### Computed maximum zone-centre phonon frequency without LO shift and longitudinal speed of sound in crystals of space group Imm2

The table lists 11 crystals of space group Imm2 with their maximum zone-centre phonon frequency without LO shift and longitudinal speed of sound, all calculated with MACE-MPA-0 in MACE.

```
crystal     max. phonon at Γ, no LO shift (cm⁻¹)  longitudinal speed of sound (km/s)
Al4GaP5                                      441                                7.52
Al3AsP2                                      412                                7.31
TiTaN2                                       572                                7.15
TaNb3C4                                      524                                6.96
Mg2SiH2O5                                   3595                                6.91
Al3Ga2As4P                                   390                                5.66
Ga2In3P5                                     340                                5.21
Mg2CdSe2S                                    314                                4.38
Zn2CdTeS2                                    269                                3.95
GePb3C2                                      401                                3.25
GaIn2BiSb2                                   185                                3.24
```

In most cases a crystal whose longitudinal speed of sound is higher than another's also has a maximum zone-centre phonon frequency without LO shift that is higher. Compare Al4GaP5 and Mg2SiH2O5: the longitudinal speed of sound is 7.52 km/s for Al4GaP5 and 6.91 km/s for Mg2SiH2O5, while the maximum zone-centre phonon frequency without LO shift is 441 cm⁻¹ and 3595 cm⁻¹. So here the higher longitudinal speed of sound goes with the lower maximum zone-centre phonon frequency without LO shift.